Maximum shift of a host atom and density of states near the Fermi level for a set of tantalum interstitials

This table lists 9 tantalum interstitials with their maximum shift of a host atom and density of states near the Fermi level. All values were calculated with PBEsol in VASP.

| crystal | crystal structure | defect | max. shift of a host atom (Å) | DOS within 0.4 eV of the Fermi level (states/eV per atom) |
|---|---|---|---|---|
| Ta | bcc | Ta interstitial, cell of 33 atoms | 0.59 | 1.025 |
| Zr2TaC | P6_3/mmc | Ta interstitial, cell of 33 atoms | 0.91 | 0.670 |
| Ta2W2CN | P2/m | Ta interstitial, cell of 25 atoms | 1.75 | 0.474 |
| Hf3Ti4TaSi8 | Pm | Ta interstitial, cell of 33 atoms | 2.89 | 0.422 |
| TaC | P6_3mc | Ta interstitial, cell of 33 atoms | 0.60 | 0.397 |
| Ta4ZnSiC2 | P-6m2 | Ta interstitial, cell of 33 atoms | 1.86 | 0.386 |
| Ta4GaSe8 | F-43m | Ta interstitial, cell of 27 atoms | 0.39 | 0.374 |
| TaSnS2 | P6_3/mmc | Ta interstitial, cell of 33 atoms | 1.74 | 0.277 |
| Ba2TiTaO6 | P4/mmm | Ta interstitial, cell of 31 atoms | 0.42 | 0.234 |

Sorting the entries by maximum shift of a host atom does not put them in any recognisable order of density of states near the Fermi level. The largest maximum shift of a host atom in the table belongs to the Ta interstitial in Hf3Ti4TaSi8, at 2.89 Å, and the smallest to the Ta interstitial in Ta4GaSe8, at 0.39 Å.